### Calculated surface energy and mean nearest-neighbour distance of films with (100) faces

This page collects calculated surface energy and mean nearest-neighbour distance for 12 films with (100) faces. The calculations used PET-OMat-S as implemented in UPET 0.3.1.

```
crystal           crystal structure    film  surface energy (J/m²)  mean nearest-neighbour distance (Å)
LiGaSeS(100)                 Pmn2_1   3.9 Å                  0.187                                 2.34
TiAl3(100)                   I4/mmm   3.8 Å                  1.636                                 2.66
ZrTi5N6(100)                   C2/m   6.5 Å                  1.304                                 2.11
CoNiSi(100)                    Pnma   9.8 Å                  2.145                                 2.30
Ni2SiGe(100)                   P2_1   9.3 Å                  0.557                                 2.35
NiRu5(100)                   Pmn2_1   5.4 Å                  2.961                                 2.52
CrO2(100)                  P4_2/mnm  11.1 Å                  1.210                                 1.88
Si3GeC2(100)                  I-4m2   6.6 Å                  1.250                                 1.95
HfSi(100)                      Pnma   6.8 Å                  2.309                                 2.56
W4Mo(100)                      C2/m  12.9 Å                  3.438                                 2.65
Al5CoNi2Rh2(100)               C2/m  17.6 Å                  1.762                                 2.47
TiVO4(100)                     Cmmm  13.0 Å                  0.282                                 1.87
```

The mean nearest-neighbour distance is largest for TiAl3(100) and smallest for TiVO4(100), with values of 2.66 Å and 1.87 Å. Sorting by mean nearest-neighbour distance roughly sorts by surface energy too: a larger mean nearest-neighbour distance mostly goes with a higher surface energy.

LiGaSeS(100) and CrO2(100) break the pattern. LiGaSeS(100) has the larger mean nearest-neighbour distance, 2.34 Å to 1.88 Å, but its surface energy is lower, 0.187 J/m² to 1.210 J/m². TiAl3(100) and NiRu5(100) form a further exception. TiAl3(100)'s mean nearest-neighbour distance is larger, at 2.66 Å against 2.52 Å, and still its surface energy is lower: 1.636 J/m² against 2.961 J/m² for NiRu5(100).